## Point defects in crystals that contain zinc compared by distance to the site's neighbours, substitution energy, change in volume per atom and maximum gap near the Fermi level

This table covers 8 point defects in crystals that contain zinc and gives distance to the site's neighbours, substitution energy, change in volume per atom and maximum gap near the Fermi level for each. The values come from LDA calculations run in CP2K.

```
crystal   crystal structure                      defect  mean distance to neighbours (Å)  substitution energy (eV)  change in volume (%)  max. gap near the Fermi level (eV)
MgZnO2                   Cm  La-doped, cell of 24 atoms                             2.25                      0.42                  6.68                                1.45
ZnSiP2                I-42d  Ge-doped, cell of 32 atoms                             2.30                      0.44                  0.58                                1.16
ZnSiAsP                  Cc  Al-doped, cell of 32 atoms                             2.37                      0.07                  0.68                                1.08
ZnHgS2                   Cm  Se-doped, cell of 36 atoms                             2.49                      0.30                  0.82                                0.38
ZnIn2Se4                I-4  Cd-doped, cell of 35 atoms                             2.61                      1.04                 -0.64                                0.83
ZnS                  P6_3mc  Sn-doped, cell of 32 atoms                             2.65                      2.64                  3.20                                0.67
CdZnS2                 P3m1  Br-doped, cell of 36 atoms                             2.72                      1.21                  2.86                                1.14
ZnCdSeS                 R3m   I-doped, cell of 28 atoms                             2.84                      1.11                  3.88                                0.98
```

The highest substitution energy belongs to Sn-doped ZnS (2.64 eV), and the lowest substitution energy to Al-doped ZnSiAsP (0.07 eV). Distance to the site's neighbours and substitution energy go together, as a rule. A larger distance to the site's neighbours mostly comes with a higher substitution energy. Exceptions exist. Take Al-doped ZnSiAsP: its distance to the site's neighbours, 2.37 Å, is larger than that of La-doped MgZnO2, 2.25 Å. Yet its substitution energy, 0.07 eV, is lower than that of La-doped MgZnO2, 0.42 eV. Se-doped ZnHgS2 and Ge-doped ZnSiP2 likewise go against the tendency. With 2.49 Å, Se-doped ZnHgS2 has the larger distance to the site's neighbours of the two. Ge-doped ZnSiP2 has 2.30 Å. Yet the substitution energy of Se-doped ZnHgS2, 0.30 eV, is lower than that of Ge-doped ZnSiP2, 0.44 eV. The 4 crystals that contain sulfur have a mean substitution energy of 1.31 eV. The others average 0.49 eV. All defects here carry no charge. Energies refer to atoms exchanged with the pure elements.